### Elastic constant C33, longitudinal speed of sound and transverse speed of sound for a set of crystals that contain oxygen

This table holds calculated values of the elastic constant C33, longitudinal speed of sound and transverse speed of sound for 11 crystals that contain oxygen, obtained with SevenNet-l3i5+D3(BJ) in SevenNet. Not every crystal here is known to exist outside of calculations, and this kind of calculation cannot settle whether it can be made.

<table>
<tr><th>crystal</th><th>structure</th><th>C33 (GPa)</th><th>longitudinal speed of sound (km/s)</th><th>transverse speed of sound (km/s)</th></tr>
<tr><td>HfSi2SnO8</td><td>I-4m2</td><td>426.9</td><td>7.413</td><td>3.9</td></tr>
<tr><td>Mg2GeO4</td><td>P-3m1</td><td>326.0</td><td>7.135</td><td>4.0</td></tr>
<tr><td>LaLuAl2O6</td><td>P4/mmm</td><td>335.0</td><td>6.948</td><td>3.9</td></tr>
<tr><td>ZrO2</td><td>P4_2/nmc</td><td>256.1</td><td>6.537</td><td>3.2</td></tr>
<tr><td>BaCaSn2O6</td><td>P4/mmm</td><td>287.6</td><td>6.522</td><td>3.7</td></tr>
<tr><td>NaLaSn2O6</td><td>P4/mmm</td><td>289.1</td><td>6.500</td><td>3.5</td></tr>
<tr><td>MgZn5O6</td><td>R3</td><td>186.2</td><td>5.997</td><td>2.7</td></tr>
<tr><td>ZnO</td><td>wurtzite</td><td>199.3</td><td>5.805</td><td>2.6</td></tr>
<tr><td>Sr3TaGa3Si2O14</td><td>P321</td><td>189.1</td><td>5.641</td><td>3.0</td></tr>
<tr><td>CdSnO3</td><td>R32</td><td>193.5</td><td>5.401</td><td>2.5</td></tr>
<tr><td>LaScFeBiO6</td><td>R3</td><td>92.7</td><td>4.665</td><td>2.9</td></tr>
</table>

- HfSi2SnO8 has the highest elastic constant C33 in the table, 426.9 GPa, and LaScFeBiO6 has the lowest, 92.7 GPa.
- The table shows a general tendency for the elastic constant C33 to increase along with the longitudinal speed of sound, although not in every case.
- Compared with NaLaSn2O6, ZrO2 has a higher longitudinal speed of sound, 6.537 km/s against 6.500 km/s, but an elastic constant C33 that is lower, 256.1 GPa against 289.1 GPa.